Density, volume per atom and formation energy of crystals of space group P4mm

In the table, 9 crystals of space group P4mm are given with their density, volume per atom and formation energy, which were obtained from PET-OMat-S calculations in UPET 0.3.1. The mean atomic mass is not a calculated result but follows from the formula.

| crystal | density (g/cm³) | volume per atom (Å³) | formation energy (eV/atom) | mean atomic mass (u) |
|---|---|---|---|---|
| Al3CuPtRh | 8.82 | 13.88 | −0.7453 | 73.75 |
| Ti2Cu5AgMo2 | 8.27 | 14.32 | 0.0779 | 71.32 |
| Al3CoPtIr | 10.90 | 13.39 | −0.8187 | 87.86 |
| NaYInAg | 5.45 | 25.50 | −0.2226 | 83.65 |
| InCoCu2 | 9.07 | 13.77 | 0.1590 | 75.21 |
| Nb3Ru3CN5 | 8.74 | 10.51 | −0.1570 | 55.33 |
| HfV2WN2 | 11.46 | 11.89 | −0.7544 | 82.04 |
| TiTaNb2N4 | 9.15 | 10.68 | −1.1624 | 58.83 |
| NaGaTeSe | 4.99 | 24.92 | −0.3502 | 74.82 |

A tendency can be seen for the volume per atom to be smaller in crystals whose density is higher. This does not hold for every pair. Al3CoPtIr has a higher density than Nb3Ru3CN5 (10.90 g/cm³ against 8.74 g/cm³), but a larger volume per atom (13.39 Å³ against 10.51 Å³). For Al3CoPtIr and Nb3Ru3CN5, the ordering in density is set by the atomic masses. The atoms of Al3CoPtIr are heavier on average (87.86 u against 55.33 u), and this outweighs its larger volume per atom, since density is the ratio of the two. The mean density is 9.78 g/cm³ for the 3 crystals that contain nitrogen and 7.92 g/cm³ for all others. Among the listed crystals, the density is highest for HfV2WN2, at 11.46 g/cm³, and lowest for NaGaTeSe, at 4.99 g/cm³.